The table holds calculated volume per atom, minimum optical phonon frequency, static permittivity and electronic permittivity. It covers 7 crystals of three elements. The method is LDA, and the program is the unnamed code.

| crystal | volume per atom (Å³) | min. optical phonon at Γ (cm⁻¹) | static relative permittivity | electronic relative permittivity |
|---|---|---|---|---|
| BaZrO3 (cubic perovskite) | 14.27 | 91.1 | 71.2 | 4.91 |
| ScAlN2 (R-3m) | 9.49 | 223.7 | 30.7 | 8.05 |
| Mg3ZnO4 (Pm-3m) | 9.10 | 187.2 | 12.4 | 3.70 |
| GaAlP2 (P-4m2) | 19.84 | 119.2 | 11.5 | 9.48 |
| MgBe2N2 (P-3m1) | 7.33 | 334.2 | 11.4 | 4.60 |
| LaAsO4 (I4_1/amd) | 14.39 | 78.0 | 10.6 | 3.67 |
| HfSnO4 (F-43m) | 28.78 | 15.3 | 3.9 | 2.31 |

The volume per atom ranges from 7.33 Å³ for MgBe2N2 to 28.78 Å³ for HfSnO4. Where the minimum optical phonon frequency is higher, the volume per atom is usually smaller. ScAlN2 and Mg3ZnO4 are one exception to this. The minimum optical phonon frequency of ScAlN2 is higher (223.7 cm⁻¹ against 187.2 cm⁻¹). Its volume per atom is larger (9.49 Å³ against 9.10 Å³).